**Point defects in crystals that contain zirconium: defect formation energy and density of states near the Fermi level**

Calculations with PBEsol in VASP give the defect formation energy and density of states near the Fermi level for the 16 point defects in crystals that contain zirconium in the table below.

| crystal | crystal structure | defect | defect formation energy (eV) | DOS within 0.4 eV of the Fermi level (states/eV per atom) |
|---|---|---|---|---|
| Zr4N3 | R3m | N vacancy (site 3 of 3), cell of 27 atoms | -0.46 | 0.49 |
| Zr3Ti4N7 | C2/m | Zr-on-Ti antisite (site 1 of 2), cell of 42 atoms | 0.01 | 0.39 |
| Zr3TiN4 | Pm-3m | Ti-on-Zr antisite, cell of 32 atoms | 0.26 | 0.38 |
| ZrWCS | P-6m2 | S vacancy (next to 6 W), cell of 31 atoms | 1.28 | 0.38 |
| ZrHfC2 | R-3m | C vacancy, cell of 27 atoms | 1.29 | 0.20 |
| ScZrCo4 | F-43m | Sc-on-Co antisite, cell of 24 atoms | 1.60 | 1.19 |
| ZrTe | WC type | Te-on-Zr antisite, cell of 36 atoms | 2.11 | 0.35 |
| ZrAl2 | P6_3/mmc | Al vacancy (site 2 of 2), cell of 35 atoms | 2.15 | 0.51 |
| ZrHf2TiSi8 | C222 | Si vacancy (next to 2 Hf, 9 Si, 1 Ti and 2 Zr), cell of 23 atoms | 2.61 | 0.44 |
| Zr3Au | Pm-3n | Au vacancy, cell of 31 atoms | 2.74 | 1.09 |
| ZrTi3Si8 | C222 | Si vacancy (site 1 of 3), cell of 23 atoms | 2.88 | 0.51 |
| Zr2CuSb3 | P-4m2 | Zr vacancy, cell of 23 atoms | 3.03 | 0.57 |
| Sc2ZrAs2Se2 | Pmmm | As vacancy (6-fold site), cell of 27 atoms | 3.34 | 0.47 |
| Zr2TiN3 | P-3m1 | N vacancy (next to 6 Zr), cell of 23 atoms | 3.59 | 0.39 |
| Zr2Hf2C3N | R-3m | C interstitial, cell of 33 atoms | 4.44 | 0.21 |
| ZrMo2 | I4_1/amd | Zr vacancy, −0.8% biaxial strain in the (001) plane, cell of 23 atoms | 5.18 | 0.86 |

The defect formation energy is highest for the Zr vacancy in ZrMo2, at 5.18 eV, and lowest for the N vacancy in Zr4N3, at -0.46 eV. We find no clear connection between the density of states near the Fermi level and the defect formation energy of these crystals.